**Crystals that contain lutetium, with computed volume per atom and band gap**

The following values of volume per atom and band gap were computed for 10 crystals that contain lutetium. All calculations were performed with PBE in VASP 6.6.1.

```
crystal,volume per atom (Å³),band gap (eV)
LaLuAl2O6 (R32),10.656,4.9
LuScAlBiO6 (R3),12.389,2.7
Lu6TaNbO14 (C2/m),12.582,3.1
LuYIr6C4 (P6/mmm),13.118,0.0
LuOs3B2 (P6/mmm),13.347,0.0
LuN (P6_3/mmc),15.753,0.8
LuRuS2 (R-3m),16.745,0.0
Lu2ScGa9 (P-3m1),18.419,0.0
LuMgHg2 (Heusler),22.327,0.0
LuZr (P-6m2),25.953,0.0
```

At one end of the range lies LuZr, whose volume per atom of 25.953 Å³ is the largest in the table. At the other end lies LaLuAl2O6, with 10.656 Å³. If the crystals are compared pairwise, the one with the larger band gap mostly has the smaller volume per atom. Exceptions do occur. For LuN, a band gap of 0.8 eV is found together with a volume per atom of 15.753 Å³, and for LuYIr6C4, a band gap of 0.0 eV together with a volume per atom of 13.118 Å³. Thus LuN has the larger band gap, but its volume per atom is larger.

These calculations say nothing about whether each crystal can be made. Some of the crystals considered exist only on paper.